Maximum atomic spin moment, ionisation energy, surface energy and electron affinity of films that contain fluorine

Each row is one of 6 films that contain fluorine. The columns give maximum atomic spin moment, ionisation energy, surface energy and electron affinity. Every value was calculated with PBE, using GPAW.

| crystal | crystal structure | film | max. spin moment of an atom (μB) | ionisation energy (eV) | surface energy (J/m²) | electron affinity (eV) |
|---|---|---|---|---|---|---|
| Cs2TlFeF6(110) | Fm-3m | 9.9 Å | 4.119 | 5.17 | 0.218 | 4.6 |
| NaMnF4(001) | P2_1/c | 11.2 Å | 3.647 | 6.49 | 0.236 | 5.0 |
| NaFeF3(110) | Cmcm | 12.1 Å | 3.576 | 3.91 | 0.427 | 3.7 |
| CoNiF4(010) | Cmmm | 13.3 Å | 2.719 | 5.99 | 0.461 | 5.9 |
| Rb2KCrF6(110) | Fm-3m | 12.7 Å | 2.709 | 4.00 | 0.327 | 2.0 |
| MgNiF4(100) | Cmmm | 6.6 Å | 1.694 | 7.56 | 0.502 | 6.2 |

Sorting by surface energy roughly reverses the order by maximum atomic spin moment. The crystals with a higher surface energy mostly show a smaller maximum atomic spin moment. Not every pair fits. For NaFeF3(110), the surface energy is 0.427 J/m², higher than the 0.327 J/m² of Rb2KCrF6(110). Its maximum atomic spin moment of 3.576 μB is larger than the 2.709 μB of Rb2KCrF6(110). No crystal here exceeds Cs2TlFeF6(110) in maximum atomic spin moment, at 4.119 μB. None falls below MgNiF4(100), at 1.694 μB.